# Crystals that contain gallium: estimated Vickers hardness and Poisson's ratio

The estimated Vickers hardness and Poisson's ratio shown for the following 9 crystals that contain gallium were obtained by calculation, with PET-OMat-S as the method and UPET 0.3.1 as the code.

```
crystal,estimated Vickers hardness (GPa),Poisson's ratio
GaIn3SbP3 (Pmm2),4.2,0.277
GaIn3As4 (P-43m),4.1,0.275
Al3Ga2In3As6P2 (Pm),5.2,0.261
Ga2InSbAs2 (I-4m2),4.4,0.256
Al3Ga2Sb4P (R3m),4.6,0.255
Ga3InSb2As2 (Amm2),4.2,0.254
Al2Ga4As5N (Pm),6.2,0.253
Ga6SbP5 (P3m1),6.2,0.246
AlGa4As5 (Cm),5.9,0.237
```

For Ga3InSb2As2 and Al2Ga4As5N, the Poisson's ratio is almost the same (0.254 against 0.253), whereas the estimated Vickers hardness differs clearly (4.2 GPa against 6.2 GPa). As a rule, the estimated Vickers hardness is lower where the Poisson's ratio is higher, though the trend is not strict. For Al3Ga2In3As6P2 and Ga3InSb2As2, the relation is reversed. The Poisson's ratio of Al3Ga2In3As6P2 is higher (0.261 against 0.254), but its estimated Vickers hardness is higher (5.2 GPa against 4.2 GPa).